Gap between filled and empty levels, substitution energy and maximum atomic spin moment for point defects in crystals that contain titanium

Each row is one of 6 point defects in crystals that contain titanium. The columns hold gap between filled and empty levels, substitution energy and maximum atomic spin moment. The values come from PBE calculations run in VASP 6.6.1.

| crystal | crystal structure | defect | gap between filled and empty levels (eV) | substitution energy (eV) | max. spin moment of an atom (μB) |
|---|---|---|---|---|---|
| TiHgN2 | P3m1 | Si-doped, cell of 36 atoms | 0.06 | 3.5 | 0.1 |
| TiSiO4 | P2 | Al-doped, cell of 36 atoms | 0.00 | 2.9 | 0.1 |
| Hf3TiO8 | I-42m | La-doped, cell of 24 atoms | 0.00 | 2.8 | 0.2 |
| SrTiO3 | R3m | Bi-doped, cell of 35 atoms | 0.23 | 8.3 | 0.2 |
| TiFeO3 | R3c | Ni-doped, cell of 40 atoms | 0.03 | 0.5 | 3.5 |
| BaTiFe2O6 | R3 | Nb-doped, cell of 40 atoms | 0.00 | 0.4 | 3.7 |

A larger gap between filled and empty levels tends to go with a higher substitution energy. Ni-doped TiFeO3 and Al-doped TiSiO4 run against this tendency. The gap between filled and empty levels of Ni-doped TiFeO3 is larger, at 0.03 eV against 0.00 eV. Yet its substitution energy is lower, at 0.5 eV against 2.9 eV.

The defects here are neutral. Atoms are exchanged with the pure elements in computing their energies.